**Table of minimum direct gaps for crystals that contain germanium**

Here we give the minimum direct gaps of 7 crystals that contain germanium. The values come from mBJ calculations in VASP. The crystal structures were relaxed beforehand with PBEsol. The calculations do not give the mean atomic mass. We obtain it from the formula.

```json
[
  {"crystal": "Sc2SiGeO7 (Cm)", "minimum direct gap (eV)": 5.965, "mean atomic mass (u)": 27.51},
  {"crystal": "Ge2SiN4 (P2_1/m)", "minimum direct gap (eV)": 4.335, "mean atomic mass (u)": 32.77},
  {"crystal": "Ge3N4 (P31c)", "minimum direct gap (eV)": 3.764, "mean atomic mass (u)": 39.13},
  {"crystal": "TiGe3O8 (C2/m)", "minimum direct gap (eV)": 3.342, "mean atomic mass (u)": 32.81},
  {"crystal": "GeTeO4 (Cmmm)", "minimum direct gap (eV)": 2.267, "mean atomic mass (u)": 44.04},
  {"crystal": "Si7Ge9 (Pm)", "minimum direct gap (eV)": 0.948, "mean atomic mass (u)": 53.14},
  {"crystal": "Ru2SiGe (P2_1)", "minimum direct gap (eV)": 0.339, "mean atomic mass (u)": 75.71}
]
```

The minimum direct gap and the mean atomic mass tend to move in opposite ways. A larger minimum direct gap usually comes with a lower mean atomic mass. Among the departures from this tendency is Ge3N4. Its minimum direct gap of 3.764 eV exceeds the 3.342 eV of TiGe3O8, whereas its mean atomic mass (39.13 u) is higher than the 32.81 u found for TiGe3O8. Sc2SiGeO7 has the largest minimum direct gap in the table, 5.965 eV. Ru2SiGe has the smallest, 0.339 eV.